### Calculated change in volume per atom and distance to the site's neighbours of point defects in crystals that contain indium

This table holds calculated change in volume per atom and distance to the site's neighbours for 11 point defects in crystals that contain indium. The method is GFN1-xTB, and the program is tblite.

| crystal | crystal structure | defect | change in volume (%) | mean distance to neighbours (Å) |
|---|---|---|---|---|
| AlInP2 | P-4m2 | Si-doped, cell of 32 atoms | −0.05 | 2.2919 |
| InAs | zinc blende | 12.5% Si | −3.03 | 2.3299 |
| Ga5InP6 | P3m1 | 6.67% Zn | 0.57 | 2.5456 |
| Al2GaIn4P7 | R3m | 25% Zn | −0.23 | 2.5693 |
| AlGaInP3 | P3m1 | Zn-doped, cell of 36 atoms | 0.81 | 2.5833 |
| In5SbP4 | I-4m2 | 12.5% S | 0.69 | 2.6062 |
| In5AsP4 | R3m | 25% S | 2.01 | 2.6175 |
| GaIn4SbP4 | R3m | Se-doped, cell of 30 atoms | 1.10 | 2.6412 |
| In3As2P | Pmm2 | Se-doped, cell of 24 atoms | 2.03 | 2.6875 |
| In4SbAsP2 | P-42m | Sn-doped, cell of 32 atoms | 0.51 | 2.7633 |
| In2AsP | P-4m2 | 12.5% Sn | 1.73 | 2.7656 |

The largest change in volume per atom belongs to Se-doped In3As2P (2.03 %), the smallest to InAs with 12.5% Si (−3.03 %). A larger distance to the site's neighbours tends to go with a larger change in volume per atom. Against this tendency, the distance to the site's neighbours of Sn-doped In4SbAsP2 exceeds that of Zn-doped AlGaInP3 (2.7633 Å against 2.5833 Å), while its change in volume per atom is smaller: 0.51 % against 0.81 %.